### Calculated band gap, electron affinity and ionisation energy for single layers

Below are the calculated band gap, electron affinity and ionisation energy of 12 single layers. The calculations used PBEsol+SOC as implemented in GPAW. The crystal structures used here had been relaxed beforehand with PBEsol.

| crystal | band gap (eV) | electron affinity (eV) | ionisation energy (eV) |
|---|---|---|---|
| HfSnS4 | 0.185 | 6.27 | 6.5 |
| Ti2SeS3 | 0.322 | 5.91 | 6.2 |
| AlGaPBr | 0.422 | 4.95 | 5.4 |
| AlBP2 | 1.630 | 3.67 | 5.3 |
| AlBAs2 | 1.437 | 3.72 | 5.2 |
| AlBSb2 | 0.668 | 4.20 | 4.9 |
| Al2PBr | 0.451 | 4.36 | 4.8 |
| ZrF2 | 1.545 | 2.68 | 4.2 |
| Zr3ClF5 | 1.398 | 2.76 | 4.2 |
| Zr3Cl2F4 | 1.255 | 2.89 | 4.1 |
| Zr3Cl4F2 | 1.102 | 2.93 | 4.0 |
| ZrCl2 | 0.979 | 2.97 | 3.9 |

In ionisation energy, the table spans from ZrCl2, at 3.9 eV, up to HfSnS4, at 6.5 eV. Crystals with a higher ionisation energy tend to have a larger electron affinity as well, though not in every case. The comparison of ZrF2 with ZrCl2 runs against the tendency: the ionisation energy of ZrF2 is higher (4.2 eV against 3.9 eV), whereas its electron affinity is smaller (2.68 eV against 2.97 eV). The mean ionisation energy is 4.1 eV for the 5 crystals that contain zirconium and 5.5 eV for all other entries.